## Calculated mean nearest-neighbour distance, transverse speed of sound and density, crystals that contain nitrogen

Below are mean nearest-neighbour distance, transverse speed of sound and density for 13 crystals that contain nitrogen. All numbers come from our own revPBE calculations in SIESTA.

```
crystal,structure,mean nearest-neighbour distance (Å),transverse speed of sound (km/s),density (g/cm³)
ZnSiN2,P3m1,1.802,4.3,4.60
InBN2,P-4m2,1.806,4.1,6.12
YAlN2,P3m1,2.003,3.3,4.07
InAlN2,P-4m2,2.003,3.7,5.27
AlMoN2,P-3m1,2.078,5.5,6.63
ScInN2,P-4m2,2.147,3.0,4.95
TiMoN2,P-3m1,2.157,5.4,7.11
Al3P2N,P3m1,2.158,4.4,2.48
RuMoN2,P-3m1,2.172,3.4,9.21
Zr4HfN5,I4/m,2.285,4.2,8.31
ZrHfN2,P4/mmm,2.297,3.8,10.19
YSc2N3,P-3m1,2.323,5.3,4.78
YIn2N3,P-3m1,2.407,3.4,7.15
```

The density does not follow the transverse speed of sound in any clear way here. Averaged over the 4 crystals that contain indium, the transverse speed of sound is 3.5 km/s, against 4.4 km/s for the rest.